Mean nearest-neighbour distance, minimum optical phonon frequency and maximum zone-centre phonon frequency without LO shift for a set of crystals of space group Cm that contain selenium

The mean nearest-neighbour distance, minimum optical phonon frequency and maximum zone-centre phonon frequency without LO shift of 6 crystals of space group Cm that contain selenium were obtained from PBEsol calculations run in GPAW 26.7.0, and the results are tabulated here.

```
crystal	mean nearest-neighbour distance (Å)	min. optical phonon at Γ (cm⁻¹)	max. phonon at Γ, no LO shift (cm⁻¹)
Ge4TeSeS2	2.577	36	235.7
LiBSe2	2.076	52	812.8
GeSnTeSe	2.828	16	160.3
MgCd2HgSe4	2.607	26	280.4
AlGaSe3	2.446	48	394.5
Au2GeSe3	2.477	-76	244.1
```

The calculated mean nearest-neighbour distance was largest for GeSnTeSe (2.828 Å) and smallest for LiBSe2 (2.076 Å). Crystals with a larger mean nearest-neighbour distance mostly had a lower maximum zone-centre phonon frequency without LO shift. One counterexample was MgCd2HgSe4, whose mean nearest-neighbour distance of 2.607 Å was larger than that of Ge4TeSeS2, at 2.577 Å. Its maximum zone-centre phonon frequency without LO shift, 280.4 cm⁻¹, was nevertheless higher than the 235.7 cm⁻¹ found for Ge4TeSeS2. A negative frequency in the following table was the record of an imaginary phonon mode. Such a mode showed that the structure could not remain stable in the form that was computed.